Calculations were carried out with VASP at the r2SCAN level for 9 films that contain niobium. The surface energy, work function and density of states near the Fermi level obtained are listed below.

```
crystal         crystal structure    film  surface energy (J/m²)  work function (eV)  DOS within 0.2 eV of the Fermi level (states/eV per atom)
Nb2C(11-20)             CdI2 type   6.2 Å                    3.2               3.272                                                        0.8
HfTaNbC3(010)                Imm2   9.0 Å                    1.6               3.383                                                        0.2
TiNbC2(110)                P4/mmm   6.6 Å                    1.6               3.647                                                        0.3
TaNbC2(010)                  C2/m   7.9 Å                    3.4               3.801                                                        0.4
TiNbB2(010)                  Amm2   6.5 Å                    3.7               3.935                                                        0.7
TiNbAl2Ru(110)               I4mm   4.3 Å                    1.8               4.213                                                        0.5
TiNbSi3Ge(100)                 C2   6.3 Å                    1.9               4.306                                                        0.5
NbW8(100)                  I4/mmm   9.5 Å                    4.3               4.354                                                        0.7
TaNb2Al9(001)                Immm  11.5 Å                    2.1               4.376                                                        0.4
```

Of all entries, Nb2C(11-20) has the highest density of states near the Fermi level and HfTaNbC3(010) the lowest, with 0.8 states/eV per atom and 0.2 states/eV per atom respectively. A tendency is observed for the density of states near the Fermi level to be higher where the surface energy is higher. TaNbC2(010) goes against this: its surface energy is higher than that of TiNbAl2Ru(110) (3.4 J/m² against 1.8 J/m²), yet its density of states near the Fermi level is lower (0.4 states/eV per atom against 0.5 states/eV per atom). The 3 crystals that contain tantalum have a mean density of states near the Fermi level of 0.3 states/eV per atom, while the mean for the others is 0.6 states/eV per atom.